Calculated band gap, layer spacing and mean nearest-neighbour distance are tabulated for 9 sheets that contain bromine. Calculations were done with LDA in SIESTA.

| crystal | form | band gap (eV) | layer spacing (Å) | mean nearest-neighbour distance (Å) |
|---|---|---|---|---|
| FeBr2 | parallel, Br over Br | 0.00 | 6.6908 | 2.554 |
| Ti2BrN2Cl | 2 layers | 0.29 | 9.0411 | 2.204 |
| HfTiAs2Br2 | 2 layers | 0.58 | 6.0390 | 2.559 |
| MoTe4Br | 2 layers | 0.78 | 6.4083 | 2.773 |
| Zr2BrN2Cl | 3 layers | 1.10 | 9.3039 | 2.340 |
| ZrBrN | 2 layers | 1.67 | 8.3861 | 2.323 |
| Hf2BrN2Cl | 2 layers | 1.75 | 9.2299 | 2.314 |
| In2BrClO2 | 2 layers | 2.09 | 8.1159 | 2.289 |
| MgIBr | 2 layers | 3.52 | 6.3281 | 2.752 |

At 9.3039 Å, the layer spacing of Zr2BrN2Cl is the largest in the table. The smallest is that of HfTiAs2Br2, at 6.0390 Å. A larger mean nearest-neighbour distance mostly goes with a smaller layer spacing here.

Against this trend, the layer spacing of Zr2BrN2Cl (9.3039 Å) is larger than that of In2BrClO2 (8.1159 Å), even though the mean nearest-neighbour distance of Zr2BrN2Cl (2.340 Å) is larger than that of In2BrClO2 (2.289 Å). A further exception is found for MoTe4Br and HfTiAs2Br2: MoTe4Br has the larger mean nearest-neighbour distance (2.773 Å against 2.559 Å), yet its layer spacing is larger than that of HfTiAs2Br2 (6.4083 Å against 6.0390 Å). A mean layer spacing of 8.9902 Å is found for the 4 crystals that contain nitrogen, against 6.7164 Å for the rest.